## Table: volume per atom and elastic constant C33 for crystals that contain cobalt

Here are the calculated volume per atom and elastic constant C33 for 10 crystals that contain cobalt, obtained with PET-OMat-S in UPET.

\begin{tabular}{lrrr}
\hline
crystal & structure & volume per atom (Å³) & C33 (GPa) \\
\hline
Co2Cu & I4/mmm & 11.18 & 206.0 \\
Co5Ni2Pt3 & P4/mmm & 12.42 & 188.5 \\
MnAl2CoPt4 & R-3m & 14.45 & 264.7 \\
Co4Rh & I4/m & 11.67 & 200.4 \\
CoNiPdIrSi8 & R3m & 14.43 & 200.5 \\
CoRu4 & R-3m & 13.31 & 523.2 \\
CoNi2Cu & P4mm & 11.03 & 241.8 \\
NbCoB & P-62m & 11.06 & 361.3 \\
FeCoNi2 & R-3m & 11.00 & 364.4 \\
CoNi2Pd2 & R3m & 12.82 & 325.5 \\
\hline
\end{tabular}

The volume per atom ranges from 11.00 Å³ for FeCoNi2 to 14.45 Å³ for MnAl2CoPt4. For this set, the elastic constant C33 and the volume per atom appear unrelated. Co4Rh and CoNiPdIrSi8 have nearly the same elastic constant C33 (200.4 GPa and 200.5 GPa) but clearly different volumes per atom (11.67 Å³ and 14.43 Å³).